### Table of minimum optical phonon frequency and volume per atom for crystals that contain palladium

Calculated values of minimum optical phonon frequency and volume per atom are given below for 7 crystals that contain palladium. All were obtained with MACE-MPA-0 in MACE.

| crystal | min. optical phonon at Γ (cm⁻¹) | volume per atom (Å³) |
|---|---|---|
| LiMgPdSn (F-43m) | 120.9 | 17.2 |
| Ni2PdSn (F-43m) | 123.8 | 14.3 |
| Pd4SiGe (Pmmn) | -94.1 | 14.9 |
| LaPd3 (Cu3Au type) | 78.4 | 19.2 |
| FePd2Pt3 (Pmmm) | 32.1 | 15.0 |
| Pd6SiGe2 (P-6) | 29.3 | 15.2 |
| Pd2SiGe (Pmn2_1) | 80.7 | 15.5 |

No consistent tendency linking the volume per atom to the minimum optical phonon frequency is observed in the table. Of the crystals listed, Ni2PdSn has the highest minimum optical phonon frequency, at 123.8 cm⁻¹, and Pd4SiGe the lowest, at -94.1 cm⁻¹. For Pd4SiGe (14.9 Å³) and FePd2Pt3 (15.0 Å³), the volume per atom is nearly the same, whereas the minimum optical phonon frequency is -94.1 cm⁻¹ for the former and 32.1 cm⁻¹ for the latter.

Negative entries in the phonon frequency table stand for imaginary frequencies, which indicate that the structure is not stable in the form given.